### Density of states near the Fermi level, surface energy and work function in a set of films that contain aluminium

Here we look at 9 films that contain aluminium. Their density of states near the Fermi level, surface energy and work function were calculated with PBEsol in VASP and are given in the table.

```
crystal        crystal structure    film  DOS within 0.2 eV of the Fermi level (states/eV per atom)  surface energy (J/m²)  work function (eV)
Al2CoCu(100)              Pmn2_1   8.3 Å                                                       0.40                  1.575               4.663
AlAg(10-10)                 R-3m   5.1 Å                                                       0.43                  0.951               4.395
TiAl2(001)              I4_1/amd  18.1 Å                                                       0.44                  1.752               4.320
YAlSi(100)                  Cmcm   6.0 Å                                                       0.46                  1.443               3.489
Al2CuRu(110)                Cmme   6.4 Å                                                       0.51                  1.865               4.744
Al6Cu(100)                  C2/m   5.6 Å                                                       0.51                  1.106               4.309
Hf3AlN(110)                 Cmcm  12.6 Å                                                       0.75                  2.467               3.501
Hf6Al2CN(110)               C2/m   6.3 Å                                                       0.92                  2.499               3.486
Ti2TaAl3(110)               Pmmm   6.9 Å                                                       1.03                  1.953               4.479
```

As a rule of thumb for this table, the density of states near the Fermi level is higher in crystals whose surface energy is higher. The tendency does not hold everywhere. Compare TiAl2(001) and Al6Cu(100): the surface energy is 1.752 J/m² for TiAl2(001) and 1.106 J/m² for Al6Cu(100), while the density of states near the Fermi level is 0.44 states/eV per atom for TiAl2(001) and 0.51 states/eV per atom for Al6Cu(100), so the density of states near the Fermi level of TiAl2(001) is lower. The highest density of states near the Fermi level belongs to Ti2TaAl3(110) (1.03 states/eV per atom). The lowest density of states near the Fermi level belongs to Al2CoCu(100) (0.40 states/eV per atom).